Table of lattice parameter a, maximum atomic spin moment, degree of spin polarisation near the Fermi level and density of states near the Fermi level for crystals with the cubic perovskite structure

Each row gives the lattice parameter a, maximum atomic spin moment, degree of spin polarisation near the Fermi level and density of states near the Fermi level of one of 9 crystals with the cubic perovskite structure, as calculated with PBE in GPAW.

| crystal | a (Å) | max. spin moment of an atom (μB) | degree of spin polarisation (%) | DOS within 0.2 eV of the Fermi level (states/eV per atom) |
|---|---|---|---|---|
| SrVO3 | 3.872 | 0.33 | 16 | 0.34 |
| BaVO3 | 3.967 | 0.35 | 20 | 0.38 |
| VPbO3 | 3.907 | 0.63 | 35 | 0.39 |
| ScFeTe3 | 5.117 | 2.13 | 52 | 1.53 |
| YFeTe3 | 5.159 | 2.26 | 59 | 1.37 |
| YFeS3 | 4.534 | 2.28 | 71 | 0.82 |
| LuFeTe3 | 5.147 | 2.28 | 48 | 1.27 |
| FeBiTe3 | 5.153 | 2.30 | 31 | 1.02 |
| YFeO3 | 3.782 | 2.36 | 68 | 0.51 |

The tendency is clear but not strict: a larger lattice parameter a usually means a higher density of states near the Fermi level. An exception: BaVO3, with lattice parameter a 3.967 Å, has a density of states near the Fermi level of 0.38 states/eV per atom, while YFeO3, with lattice parameter a 3.782 Å, has 0.51 states/eV per atom. So BaVO3 has the larger lattice parameter a, but its density of states near the Fermi level is lower.